**Crystals of two elements and their Debye temperature, formation energy and elastic constant C11**

The table we put together listed the Debye temperature, formation energy and elastic constant C11 of 16 crystals of two elements, all calculated with r2SCAN in GPAW.

```
crystal	structure	elastic Debye temperature (K)	formation energy (eV/atom)	C11 (GPa)
PtAs2	Pa-3	385	-0.59	330.36
LaIn	CsCl type	191	-0.65	64.00
FePd3	Cu3Au type	349	-0.16	245.50
HfRu	CsCl type	362	-0.87	406.62
CoGe2	fluorite	314	-0.03	191.74
YAl3	Cu3Au type	529	-0.45	170.98
Si3As4	P-43m	392	-0.05	110.84
SrPb2	CdI2 type	145	-0.54	65.54
CdTe	rock salt	200	-0.39	93.39
NbTe4	P4/mcc	204	-0.37	85.27
CoSi	P2_13	662	-0.48	418.52
YB2	P6/mmm	794	-0.64	367.97
AgAu3	Cu3Au type	160	-0.06	159.89
ZnTe	zinc blende	233	-0.57	72.20
PdTe2	Pa-3	192	-0.30	105.99
CaIn3	Cu3Au type	220	-0.41	70.44
```

The highest Debye temperature in the table belonged to YB2 (794 K), and the lowest Debye temperature belonged to SrPb2 (145 K). We saw Debye temperature follow elastic constant C11 in the main, so that a higher elastic constant C11 usually went with a higher Debye temperature.

AgAu3 and ZnTe were among the cases that broke the trend. With 159.89 GPa, AgAu3 had an elastic constant C11 that was higher than the 72.20 GPa of ZnTe, and still its Debye temperature of 160 K was lower than the 233 K of ZnTe. We grouped together the 4 crystals that contain tellurium. Their Debye temperature averaged 207 K, while the other crystals averaged 375 K.